This exercise uses 8 crystals of space group Pmmm that contain aluminium. Their densities of states near the Fermi level come from calculations with PBE in VASP. The structures used here come from an earlier relaxation with PBEsol. Note the mean atomic mass column. It is taken from the formula, not from the calculations.

```json
[
  {"crystal": "Al4Co2NiIr", "mean atomic mass (u)": 59.59, "DOS within 0.2 eV of the Fermi level (states/eV per atom)": 0.421},
  {"crystal": "AlFe2Cu", "mean atomic mass (u)": 50.55, "DOS within 0.2 eV of the Fermi level (states/eV per atom)": 0.557},
  {"crystal": "Ti3Al5", "mean atomic mass (u)": 34.81, "DOS within 0.2 eV of the Fermi level (states/eV per atom)": 0.580},
  {"crystal": "Mn3Al2Co3N2", "mean atomic mass (u)": 42.36, "DOS within 0.2 eV of the Fermi level (states/eV per atom)": 0.778},
  {"crystal": "Mn2AlCu", "mean atomic mass (u)": 50.10, "DOS within 0.2 eV of the Fermi level (states/eV per atom)": 0.791},
  {"crystal": "AlCuRe2", "mean atomic mass (u)": 115.74, "DOS within 0.2 eV of the Fermi level (states/eV per atom)": 0.871},
  {"crystal": "TiAl", "mean atomic mass (u)": 37.42, "DOS within 0.2 eV of the Fermi level (states/eV per atom)": 0.953},
  {"crystal": "Ti2AlCu", "mean atomic mass (u)": 46.57, "DOS within 0.2 eV of the Fermi level (states/eV per atom)": 0.956}
]
```

Compare the density of states near the Fermi level with the mean atomic mass. No clear pattern appears. The density of states near the Fermi level ranges from 0.421 states/eV per atom for Al4Co2NiIr to 0.956 states/eV per atom for Ti2AlCu.